This update covers 14 crystals of space group P4/mmm that contain sulfur, with the elastic constant C13, volume per atom and density of each calculated with PBE in VASP 6.6.1.

| crystal | C13 (GPa) | volume per atom (Å³) | density (g/cm³) |
|---|---|---|---|
| Sn2TeS | 8.4 | 29.32 | 5.62 |
| NaInS | -1.4 | 27.94 | 3.37 |
| CaZrSO2 | 34.0 | 17.61 | 3.69 |
| Ca2ZnCdS4 | 35.1 | 21.32 | 3.76 |
| GaInS2 | 40.7 | 20.88 | 4.94 |
| Mg2TeS | 30.6 | 22.51 | 3.84 |
| MgSnS2 | 22.9 | 21.78 | 3.95 |
| CdHgS2 | 55.3 | 21.26 | 7.36 |
| CaSnSO2 | 37.1 | 17.05 | 4.34 |
| TiPbSO2 | 38.4 | 15.72 | 6.74 |
| SrLi4S2Br2 | 15.5 | 23.89 | 2.62 |
| GeSnSeS | 12.8 | 24.14 | 5.20 |
| MgHgS2 | 56.6 | 20.05 | 5.98 |
| Cd2TeS | 34.8 | 25.05 | 6.37 |

The elastic constant C13 ranges from -1.4 GPa for NaInS up to 56.6 GPa for MgHgS2. Where the volume per atom is larger, the elastic constant C13 is usually lower. The trend does not hold for CdHgS2 compared with CaZrSO2. With 21.26 Å³ against 17.61 Å³, CdHgS2 has the larger volume per atom, but its elastic constant C13 of 55.3 GPa is higher than that of CaZrSO2, which is 34.0 GPa.